A comparison of band gaps across crystals of space group Pmmm

This section turns to 8 crystals of space group Pmmm, whose band gaps were computed with HSEsol as implemented in VASP and are listed in the table that follows. The geometries were not relaxed anew here, but taken from an earlier relaxation with PBEsol. Whereas the other quantities were calculated, the mean atomic mass is obtained directly from the formula of each crystal.

```
crystal     band gap (eV)  mean atomic mass (u)
SiGeSn2Te8           0.00                113.24
BaZrHfPbO6           4.55                 71.02
Ru2NClF2             0.00                 48.27
GeSnO4               2.45                 42.56
SiGeSn2O8            2.80                 38.84
SrCaMn2O5            0.00                 35.29
SnSiO4               3.53                 35.13
SrCaCr2O5            0.00                 34.63
```

No clear relation between the band gap and the mean atomic mass emerges from these results.